Consider the following 16 crystals that contain scandium. Their bulk modulus and maximum zone-centre phonon frequency without LO shift were calculated using MACE 0.3.16 at the MACE-MPA-0 level, and the results are given in the table.

| crystal | bulk modulus (GPa) | max. phonon at Γ, no LO shift (cm⁻¹) |
|---|---|---|
| ScTaO4 (Pbcn) | 193.6 | 823.28 |
| ScTi3C4 (Cmmm) | 219.4 | 703.51 |
| Sc5GaN6 (C2/m) | 196.8 | 628.52 |
| Y3Sc2AlN6 (P3m1) | 186.7 | 614.94 |
| SrSc2PbO6 (P4/mmm) | 124.6 | 606.03 |
| Y2ScAu3O6 (C2/m) | 115.4 | 604.21 |
| ScInN2 (Pmn2_1) | 121.4 | 588.65 |
| YScTi2O6 (P2_1/c) | 136.8 | 581.96 |
| YScIn2N4 (P2/m) | 141.9 | 512.41 |
| Lu2ScGaS6 (P-6m2) | 77.0 | 365.83 |
| Sc3InO (Pm-3m) | 92.9 | 361.51 |
| ScInSe3 (Cm) | 27.8 | 254.94 |
| Ba2ScNbSe6 (Fm-3m) | 47.0 | 235.22 |
| Sc2GaAuGe2 (Pmm2) | 89.1 | 226.88 |
| ScIn3 (Cu3Au type) | 56.6 | 177.97 |
| ScCu (CsCl type) | 79.3 | 149.15 |

Of all the crystals listed, ScTi3C4 has the highest bulk modulus (219.4 GPa) and ScInSe3 the lowest (27.8 GPa). As a general tendency, where the bulk modulus is higher, the maximum zone-centre phonon frequency without LO shift is higher too. This does not hold for every pair. Although the bulk modulus of ScCu (79.3 GPa) is higher than that of ScInSe3 (27.8 GPa), the maximum zone-centre phonon frequency without LO shift of ScCu is lower: 149.15 cm⁻¹ against 254.94 cm⁻¹. A further case runs against the trend. For YScIn2N4 the bulk modulus is 141.9 GPa and for Y2ScAu3O6 it is 115.4 GPa, so YScIn2N4 has the higher bulk modulus. Even so, the maximum zone-centre phonon frequency without LO shift of YScIn2N4, 512.41 cm⁻¹, is lower than the 604.21 cm⁻¹ of Y2ScAu3O6. Splitting the table, the mean bulk modulus is 161.7 GPa for the 4 crystals that contain nitrogen and 105.0 GPa for the remaining ones.